## Minimum direct gap, electron affinity and ionisation energy of films that contain strontium

For 7 films that contain strontium, minimum direct gap, electron affinity and ionisation energy were calculated with PBEsol using Quantum ESPRESSO and are tabulated below. Structures were relaxed beforehand with PBE.

```
crystal          crystal structure                    film  minimum direct gap (eV)  electron affinity (eV)  ionisation energy (eV)
SrF2(111)                 fluorite                   6.8 Å                    6.363                     1.4                   7.681
BaSrF4(11-20)                 R-3m                   6.4 Å                    5.263                     0.9                   6.211
Sr2ZrHfO6(001)              P2_1/c                   5.9 Å                    3.250                     1.8                   5.038
BaSrH4(101)                 P4/mmm                  10.6 Å                    1.483                     2.8                   4.057
Sr2SO(11-20)                  R-3m                   5.9 Å                    1.479                     2.4                   3.883
Sr4BrN2F(11-20)                  –  8 Å, Br at the surface                    0.795                     2.1                   2.846
Sr4HN2F(11-20)                   –   8 Å, H at the surface                    1.026                     1.5                   2.435
```

The largest minimum direct gap belongs to SrF2(111), at 6.363 eV. The smallest minimum direct gap belongs to Sr4BrN2F(11-20), at 0.795 eV. Minimum direct gap and ionisation energy tend to rise together. The trend does not hold for Sr4HN2F(11-20) and Sr4BrN2F(11-20). Sr4HN2F(11-20) has the larger minimum direct gap, 1.026 eV against 0.795 eV, but its ionisation energy is lower, 2.435 eV against 2.846 eV.